Formation energy and volume per atom of crystals that contain tellurium

Below are 13 crystals that contain tellurium with their formation energy and volume per atom. I computed every value in UPET at the PET-OMat-S level.

| crystal | structure | formation energy (eV/atom) | volume per atom (Å³) |
|---|---|---|---|
| Cu2SnTe3 | Imm2 | −0.15 | 29.40 |
| TaTe4 | P4/mcc | −0.27 | 29.99 |
| ZnTe | NiAs type | −0.16 | 24.20 |
| IrTe2 | Pnnm | −0.23 | 24.73 |
| Mg2ZnTeSe2 | P-3m1 | −0.78 | 22.26 |
| Ta4InTe4Se4 | F-43m | −0.56 | 26.89 |
| B2Te5 | I4/m | 0.20 | 28.72 |
| Sn2Pb2TeSe3 | Pmmm | −0.45 | 30.28 |
| Mg2Zn2TeSe3 | Fmm2 | −0.88 | 26.85 |
| ZnCu2SnTe3S | P1 | −0.27 | 26.92 |
| Pb6Te3SeS2 | P31m | −0.36 | 40.05 |
| ScGe2SbTe2 | P4mm | −0.31 | 24.36 |
| Hg3SnTe2S2 | P4/mmm | −0.05 | 26.61 |

In this table Pb6Te3SeS2 reaches the largest volume per atom, 40.05 Å³, while Mg2ZnTeSe2 has the smallest volume per atom, 22.26 Å³. Knowing the volume per atom of a crystal in this table tells little about its formation energy. Averaged over the 3 crystals that contain sulfur, the volume per atom is 31.19 Å³. For the rest it is 26.77 Å³.